Each of the 12 crystals with the fcc structure in the table was calculated with PBEsol in VASP, and the columns give the Debye temperature and longitudinal speed of sound that came out.

| crystal | elastic Debye temperature (K) | longitudinal speed of sound (km/s) |
|---|---|---|
| Be | 1263 | 11.9 |
| Ru | 562 | 7.0 |
| Rh | 521 | 6.5 |
| Ni | 516 | 6.3 |
| Cu | 374 | 5.1 |
| Mg | 351 | 5.7 |
| Sc | 326 | 5.3 |
| Pd | 288 | 4.8 |
| Zr | 260 | 4.5 |
| Hf | 226 | 3.6 |
| Gd | 160 | 2.7 |
| Au | 148 | 3.3 |

Among these crystals, Au has the lowest Debye temperature, 148 K, while Be has the highest Debye temperature, 1263 K. There is a tendency in the table: a higher longitudinal speed of sound mostly comes with a higher Debye temperature. The tendency does not hold for Mg and Cu. The longitudinal speed of sound of Mg is higher, 5.7 km/s compared with 5.1 km/s, but its Debye temperature, 351 K, is lower than that of Cu, 374 K.